Table of mean nearest-neighbour distance and density for crystals of space group C2/m

I ran MACE-MPA-0 calculations in MACE 0.3.16 for 19 crystals of space group C2/m and collected their mean nearest-neighbour distance and density in the table below. The column with the mean atomic mass comes from the formula alone.

```
crystal,mean atomic mass (u),mean nearest-neighbour distance (Å),density (g/cm³)
CuAu5Sn6,146.72,2.785,10.53
LaLuO3,72.38,2.254,8.12
Pb4TeSeS2,137.44,3.061,7.61
VWSi4,57.85,2.567,7.29
Nb4V2C3,56.62,2.122,7.15
KYAg8,99.10,2.891,7.09
HfSiGe2O8,39.99,1.861,6.72
Al3Ni2Rh,50.21,2.508,6.59
Pb2SO5,65.81,1.811,6.51
Ta2Zn2O7,54.97,1.908,6.46
Ge2N2O,37.85,1.862,5.87
MnSbSe2I,92.31,2.693,5.44
VWSn2S8,60.72,2.444,4.59
Mg9Zn2CdO12,27.25,2.105,4.49
Cs2CuAgO2,78.21,2.279,4.49
LiInO,45.92,2.001,4.45
TiMo2SnS8,51.25,2.451,4.13
Mg5CuO6,23.42,2.110,4.01
Li4MgCdO4,22.85,1.998,3.32
```

Crystals with a higher mean atomic mass tend to have a larger mean nearest-neighbour distance as well, though not in every case. I find that Pb2SO5 and Mg5CuO6 break the tendency. Pb2SO5 has the higher mean atomic mass (65.81 u to 23.42 u), while its mean nearest-neighbour distance, 1.811 Å, is smaller than that of Mg5CuO6, 2.110 Å. The mean nearest-neighbour distance ranges from 1.811 Å for Pb2SO5 to 3.061 Å for Pb4TeSeS2.